**Calculated minimum direct gaps of crystals that contain phosphorus**

Below are the minimum direct gaps of 13 crystals that contain phosphorus. These were computed, not measured. We used PBE+D3(BJ) as run in CP2K 2026.2. Before these calculations, the structures were relaxed with PBEsol. No calculation was needed for the mean atomic mass. The formula fixed it.

```
crystal               minimum direct gap (eV)  mean atomic mass (u)
BPO4 (P1)                                 5.5                  17.6
NaP2HO6 (R32)                             1.9                  18.2
Al5As2P3 (Cm)                             1.9                  37.8
LuPO4 (I4_1/amd)                          6.1                  45.0
LuPO4 (P6_222)                            5.5                  45.0
LuPO4 (P2_1/c)                            5.9                  45.0
AlGa5P6 (Pm)                              1.7                  46.8
AlInP2 (Cm)                               1.7                  50.9
Ga3AsP2 (Cm)                              1.3                  57.7
Ga5As2P3 (Cm)                             1.2                  59.1
InCuPCl (I2_12_12_1)                      0.4                  61.2
Cd2P3I (C2/c)                             1.6                  74.1
Ba3Na3BiP2 (P-6)                          0.5                  83.5
```

We saw a tendency in the table. Where the minimum direct gap was larger, the mean atomic mass was mostly lower. An exception appeared with LuPO4 (I4_1/amd). Its minimum direct gap of 6.1 eV exceeded the 1.9 eV of NaP2HO6. Its mean atomic mass of 45.0 u was nonetheless higher than that of NaP2HO6, which was 18.2 u.

These were calculated crystals. The calculations did not show that all can be made, and some exist only on paper.